### Values of surface energy, electron affinity and ionisation energy in films with (11-20) faces

The following table gives calculated surface energy, electron affinity and ionisation energy for 10 films with (11-20) faces. The calculations used HSE06 as implemented in VASP 6.6.1.

| crystal | crystal structure | film | surface energy (J/m²) | electron affinity (eV) | ionisation energy (eV) |
|---|---|---|---|---|---|
| SrZn2P2(11-20) | P-3m1 | 6.1 Å | 0.7 | 2.8 | 4.30 |
| ZnAlPS(11-20) | R3m | 9.6 Å | 0.7 | 3.8 | 6.35 |
| MgTe(11-20) | NiAs type | 12.5 Å | 0.3 | 3.9 | 6.21 |
| Hf2CN4(11-20) | P-3m1 | 3.5 Å | 1.2 | 2.8 | 5.45 |
| AlBN2(11-20) | R3m | 5.7 Å | 0.8 | 2.1 | 6.06 |
| BaNiF6(11-20) | R-3m | 3.7 Å | 0.3 | 6.2 | 10.25 |
| ScInS2(11-20) | P6_3/mmc | 9.2 Å | 0.6 | 2.7 | 4.47 |
| La2MgMnO6(11-20) | R-3 | 11.0 Å | 1.2 | 3.8 | 7.01 |
| CsIBr2(11-20) | R-3m | 9.6 Å | 0.1 | 3.7 | 6.58 |
| In2S3(11-20) | R-3c | 6.6 Å | 0.4 | 4.9 | 6.83 |

Among the crystals listed, BaNiF6(11-20) has the highest ionisation energy, at 10.25 eV, and SrZn2P2(11-20) the lowest ionisation energy, at 4.30 eV. Where the ionisation energy is higher, the electron affinity is usually larger too. AlBN2(11-20) has a higher ionisation energy than SrZn2P2(11-20) (6.06 eV against 4.30 eV), yet its electron affinity is smaller, at 2.1 eV against 2.8 eV.